## Longitudinal speed of sound, volume per atom, density and Young's modulus of crystals of space group I4/mmm

The table lists the longitudinal speed of sound, volume per atom, density and Young's modulus of 11 crystals of space group I4/mmm, all calculated with PBEsol in the unnamed plane-wave code.

| crystal | longitudinal speed of sound (km/s) | volume per atom (Å³) | density (g/cm³) | Young's modulus (GPa) |
|---|---|---|---|---|
| CrSi2 | 9.4 | 11.6 | 5.2 | 423 |
| HfRu2Si2 | 5.8 | 15.2 | 9.6 | 221 |
| TaGa3 | 4.9 | 15.4 | 10.5 | 217 |
| NiCu2Ru | 5.5 | 11.8 | 10.1 | 181 |
| Pb3SeS2 | 3.5 | 26.6 | 7.9 | 80 |
| ThOs2Ge2 | 4.5 | 18.0 | 14.0 | 208 |
| Pd8Mo | 5.2 | 14.5 | 12.0 | 211 |
| WGe2 | 5.6 | 14.9 | 12.2 | 349 |
| AgAuSn | 3.3 | 19.7 | 11.9 | 69 |
| Sc2GaC2 | 7.5 | 13.4 | 4.6 | 225 |
| Ba2Fe2Se2OF2 | 4.4 | 18.3 | 6.0 | 89 |

Among these crystals, AgAuSn has the lowest longitudinal speed of sound, 3.3 km/s, and CrSi2 the highest, 9.4 km/s. Crystals with a higher longitudinal speed of sound tend to have a higher Young's modulus as well. One exception is NiCu2Ru, which has a higher longitudinal speed of sound than TaGa3 (5.5 km/s against 4.9 km/s) but a lower Young's modulus (181 GPa against 217 GPa).